The table holds 11 point defects in crystals that contain cadmium. It lists their defect formation energy and gap between filled and empty levels. VASP was used to compute these with PBEsol.

```
crystal	crystal structure	defect	defect formation energy (eV)	gap between filled and empty levels (eV)
Ga2Cd3O6	R3m	Cu interstitial, cell of 34 atoms	0.15	0.000
CdHgSnS4	I-4	Sn-on-Hg antisite, cell of 35 atoms	0.33	0.564
Li4CdP2	R-3m	P-on-Cd antisite, cell of 28 atoms	0.36	0.000
CdHg2Te3	P3m1	Te vacancy (next to 1 Cd and 3 Hg), cell of 23 atoms	1.49	0.310
Cd10Se9S	Cm	Se interstitial, cell of 41 atoms	1.52	0.272
HgCdTe2	P3m1	Te-on-Cd antisite, cell of 36 atoms	2.11	0.075
Zn4Cd2Te3Se3	P3m1	Zn vacancy (site 2 of 4), cell of 35 atoms	2.30	0.000
MnCdTe2	Cm	Te vacancy (next to 3 Cd and 1 Mn), cell of 31 atoms	2.34	0.523
ZnCd3S4	P-42m	S vacancy, −0.5% biaxial strain in the (001) plane, cell of 31 atoms	2.42	1.887
ZnCd5Te3Se3	Cm	Cd vacancy (site 1 of 5), cell of 35 atoms	2.62	0.000
Zn3Cd3SeS5	P3m1	Zn vacancy (next to 3 S and 1 Se), cell of 35 atoms	3.79	0.000
```

The 4 crystals that contain sulfur have a mean gap between filled and empty levels of 0.681 eV. The remaining crystals average 0.130 eV. No clear link between the gap between filled and empty levels and the defect formation energy appears in this table.

Defects are taken as neutral. The reference for exchanged atoms is the pure elements.